**Density and volume per atom of crystals of space group I4/mmm**

MACE 0.3.16 calculations with MACE-MPA-0 gave the density and volume per atom of the 16 crystals of space group I4/mmm tabulated below. Mean atomic mass is derived from composition and is not a calculated result.

```
crystal    density (g/cm³)  volume per atom (Å³)  mean atomic mass (u)
BaIn4                 6.38                 31.06                119.32
LaScSb                5.88                 28.79                101.88
SrFeSnBi              7.25                 27.00                117.79
PdBi2                11.38                 25.50                174.79
CsW2P2                8.35                 22.38                112.51
Mg3H2Cl4              1.79                 22.35                 24.08
TlCu2S2               6.57                 19.98                 79.12
Ag                    9.81                 18.26                107.87
Ta8Pd                15.92                 18.01                172.67
EuRh2Si2              7.82                 17.58                 82.79
LuNi2Ge2              9.20                 15.80                 87.52
Sr2RhO4               5.72                 14.20                 48.88
Ga8P5N3               5.53                 14.15                 47.17
Sr2CuO4               5.28                 13.59                 43.25
Sc2Ga2PN3             4.94                 12.69                 37.79
HfNb3N4               9.50                 11.21                 64.15
```

Mean atomic mass and volume per atom tend to rise together: a higher mean atomic mass mostly means a larger volume per atom. Against this, Ta8Pd has a higher mean atomic mass than LaScSb (172.67 u against 101.88 u) but a smaller volume per atom (18.01 Å³ against 28.79 Å³). LuNi2Ge2 is also an exception: its mean atomic mass is higher than that of Mg3H2Cl4 (87.52 u against 24.08 u), yet its volume per atom, 15.80 Å³, is smaller than the 22.35 Å³ of Mg3H2Cl4. Averaged over the 3 crystals that contain nitrogen, the volume per atom is 12.68 Å³. Over the others it is 21.12 Å³.